Table of densities of states near the Fermi level for crystals of space group P4/nmm

Calculations with r2SCAN in VASP 6.6.1 give the densities of states near the Fermi level of the 6 crystals of space group P4/nmm listed below. Before these calculations, all structures were relaxed with a different method, PBEsol. Mean atomic masses are given by the formula of each crystal and are not results of the calculations.

| crystal | DOS within 0.2 eV of the Fermi level (states/eV per atom) | mean atomic mass (u) |
|---|---|---|
| SrNi2As2 | 0.624 | 71.0 |
| NiPdGe | 0.155 | 79.2 |
| CoPdGe | 0.600 | 79.3 |
| SrPd2As2 | 0.469 | 90.1 |
| CaTi2Pb2 | 1.294 | 110.0 |
| SrPt2As2 | 0.547 | 125.5 |

CaTi2Pb2 has the highest density of states near the Fermi level in the table, 1.294 states/eV per atom, and NiPdGe has the lowest, at 0.155 states/eV per atom. Knowing the density of states near the Fermi level of a crystal here says little about its mean atomic mass. The 3 crystals that contain palladium have a mean density of states near the Fermi level of 0.408 states/eV per atom, the others one of 0.822 states/eV per atom.